### Formation energy and band gap computed for crystals that contain oxygen

What follows is a table of formation energy and band gap for 9 crystals that contain oxygen, computed with revPBE in SIESTA 5.4.2.

```
crystal    structure  formation energy (eV/atom)  band gap (eV)
LaCuSbO       P4/nmm                       −1.59            0.0
TaIrO4          Cmmm                       −1.69            0.0
Li2NbBiO6         R3                       −1.73            0.9
ReWO6         P4/mmm                       −1.89            0.0
ZnSiO3          C2/m                       −1.90            2.7
WO3        ReO3 type                       −2.09            0.5
Zr3NbO8         R-3m                       −3.07            0.0
ScTaO4        Cmc2_1                       −3.09            3.4
HfO2          P3_121                       −3.24            4.6
```

The formation energy ranges from −3.24 eV/atom for HfO2 up to −1.59 eV/atom for LaCuSbO. As a rough guide, the crystals whose band gap is larger are mostly the ones whose formation energy is lower. The tendency does not hold for Li2NbBiO6 and Zr3NbO8. Although Li2NbBiO6 has a larger band gap (0.9 eV against 0.0 eV), its formation energy (−1.73 eV/atom) is higher than that of Zr3NbO8 (−3.07 eV/atom).